# Maximum gap near the Fermi level and distance to the site's neighbours of point defects in crystals that contain selenium

For 11 point defects in crystals that contain selenium, the table gives the maximum gap near the Fermi level and distance to the site's neighbours as calculated in VASP at the PBEsol level.

```
crystal     crystal structure                                                              defect  max. gap near the Fermi level (eV)  mean distance to neighbours (Å)
CdCu2SiSe4                I-4                                          In-doped, cell of 32 atoms                               0.219                            2.662
Cd2TeSe                   R3m                                           I-doped, cell of 28 atoms                               0.225                            3.045
Zn3Te2Se                 P3m1                                                            16.7% Ga                               0.228                            2.756
HfSe2                       –                                                      12.5% P, sheet                               0.254                            2.479
ZnHgSeS                  P3m1                                          Bi-doped, cell of 36 atoms                               0.299                            2.788
CdSe2                    Pa-3                                           P-doped, cell of 24 atoms                               0.519                            2.270
Mg2MnSe3                 Immm                                          Cl-doped, cell of 36 atoms                               0.884                            2.810
ZnSe                 wurtzite  As-doped, +2% biaxial strain in the (0001) plane, cell of 36 atoms                               1.056                            2.402
MoSeS                       –                                                     8.33% Cl, sheet                               1.451                            2.462
Na2Li2TeSe                R3m                                                            12.5% Zn                               1.474                            3.117
LaCuSeO                P4/nmm                                                            12.5% Sr                               1.671                            2.456
```

The maximum gap near the Fermi level is largest for LaCuSeO with 12.5% Sr, at 1.671 eV, and smallest for In-doped CdCu2SiSe4, at 0.219 eV. The maximum gap near the Fermi level does not follow the distance to the site's neighbours in any clear way here. Averaged over the 3 crystals that contain cadmium, the maximum gap near the Fermi level is 0.321 eV. For the rest it is 0.915 eV.